We look at the defect formation energy, maximum shift of a host atom and outward shift of the neighbours of 8 point defects in crystals that contain cobalt. The numbers are calculated, not measured. The method is PET-OMat-S, and the program is UPET.

| crystal | crystal structure | defect | defect formation energy (eV) | max. shift of a host atom (Å) | mean outward shift of neighbours (Å) |
|---|---|---|---|---|---|
| Co2PtSi6 | Immm | Co vacancy, cell of 35 atoms | 2.8 | 0.13 | -0.071 |
| BeCo | CsCl type | Co vacancy, cell of 31 atoms | 1.7 | 0.02 | -0.014 |
| TaNbCo6 | P-6m2 | Co vacancy (site 1 of 2), cell of 23 atoms | 1.9 | 0.08 | -0.011 |
| FeCo2NiB2 | Cm | Co-on-Ni antisite, cell of 36 atoms | -0.1 | 0.03 | -0.005 |
| MnGaCo2 | Heusler | Mn-on-Co antisite, cell of 32 atoms | 0.5 | 0.04 | 0.012 |
| FeCo2Ge | Heusler | Co-on-Ge antisite, cell of 32 atoms | 0.7 | 0.07 | 0.024 |
| VCoNiSi3 | R3m | Co-on-Si antisite (next to 3 Co and 1 Ni), cell of 24 atoms | 1.8 | 0.20 | 0.037 |
| FeCo2Ni4Pt | P-4m2 | Pt-on-Fe antisite, cell of 32 atoms | 0.0 | 0.06 | 0.044 |

Crystals with a larger maximum shift of a host atom mostly have a higher defect formation energy as well. This is a tendency, not a strict rule. Compare the Pt-on-Fe antisite in FeCo2Ni4Pt with the Co vacancy in BeCo. The maximum shift of a host atom of the Pt-on-Fe antisite in FeCo2Ni4Pt is larger, 0.06 Å against 0.02 Å. But the defect formation energy of the Pt-on-Fe antisite in FeCo2Ni4Pt is lower, 0.0 eV against 1.7 eV.